This table holds the mean nearest-neighbour distance and density for 13 crystals that contain zinc. None of it is measured: the numbers were computed with rigid-ion Morse, using LAMMPS 22 Jul 2025.

```json
[
  {"crystal": "ZnGeO3", "structure": "Amm2", "mean nearest-neighbour distance (Å)": 1.771, "density (g/cm³)": 4.42},
  {"crystal": "Mg3ZnGe4O12", "structure": "C2", "mean nearest-neighbour distance (Å)": 1.777, "density (g/cm³)": 4.51},
  {"crystal": "TiZnO3", "structure": "C2/m", "mean nearest-neighbour distance (Å)": 1.921, "density (g/cm³)": 4.69},
  {"crystal": "MgZn4O5", "structure": "P3m1", "mean nearest-neighbour distance (Å)": 1.966, "density (g/cm³)": 5.19},
  {"crystal": "Mg3Zn4O7", "structure": "Cm", "mean nearest-neighbour distance (Å)": 1.967, "density (g/cm³)": 4.47},
  {"crystal": "CaZn5O6", "structure": "P3m1", "mean nearest-neighbour distance (Å)": 1.970, "density (g/cm³)": 5.07},
  {"crystal": "Mg5ZnO6", "structure": "P-4m2", "mean nearest-neighbour distance (Å)": 1.982, "density (g/cm³)": 2.63},
  {"crystal": "ZrZnO3", "structure": "C2/m", "mean nearest-neighbour distance (Å)": 1.998, "density (g/cm³)": 5.10},
  {"crystal": "Zn2Sn3O8", "structure": "C2/m", "mean nearest-neighbour distance (Å)": 2.004, "density (g/cm³)": 6.38},
  {"crystal": "MgZnO2", "structure": "Fd-3m", "mean nearest-neighbour distance (Å)": 2.097, "density (g/cm³)": 5.44},
  {"crystal": "CaZnO2", "structure": "C2/m", "mean nearest-neighbour distance (Å)": 2.100, "density (g/cm³)": 4.94},
  {"crystal": "Mg5ZnO6", "structure": "P-3m1", "mean nearest-neighbour distance (Å)": 2.112, "density (g/cm³)": 4.14},
  {"crystal": "Mg6ZnO7", "structure": "R-3m", "mean nearest-neighbour distance (Å)": 2.113, "density (g/cm³)": 4.05}
]
```

Do not look for a trend between the density and the mean nearest-neighbour distance here, because the table does not show one. The mean nearest-neighbour distance ranges from 1.771 Å for ZnGeO3 up to 2.113 Å for Mg6ZnO7.